**Effective electron mass and band gap across a set of crystals that contain molybdenum**

For 10 crystals that contain molybdenum the table gives effective electron mass and band gap. The numbers were calculated with PBE, run in SIESTA 5.4.2. Calculated with PBE, band gaps are usually smaller than what is measured.

| crystal | structure | electron mass (mₑ) | band gap (eV) |
|---|---|---|---|
| CsLaMoO5 | P4/nmm | 9.2 | 2.887 |
| KLiMoO4 | Cm | 2.9 | 3.758 |
| Li2MoO4 | spinel | 2.4 | 3.750 |
| HfMoO5 | C2 | 2.1 | 1.834 |
| CaMoO4 | I4_1/amd | 1.2 | 3.565 |
| CsScMo2O8 | P-3m1 | 1.2 | 3.538 |
| MgMoPb2O6 | I4/m | 1.0 | 1.509 |
| Ba2CaMoO6 | Fm-3m | 0.9 | 1.996 |
| SrMoGeO6 | P312 | 0.8 | 1.824 |
| WMoO6 | P4/n | 0.2 | 0.664 |

Looking at effective electron mass, the range runs from 0.2 mₑ for WMoO6 up to 9.2 mₑ for CsLaMoO5. A larger effective electron mass usually comes with a larger band gap here, with some exceptions. Compare CsLaMoO5 and Li2MoO4. The effective electron mass of CsLaMoO5 is larger (9.2 mₑ against 2.4 mₑ), but its band gap is smaller (2.887 eV against 3.750 eV).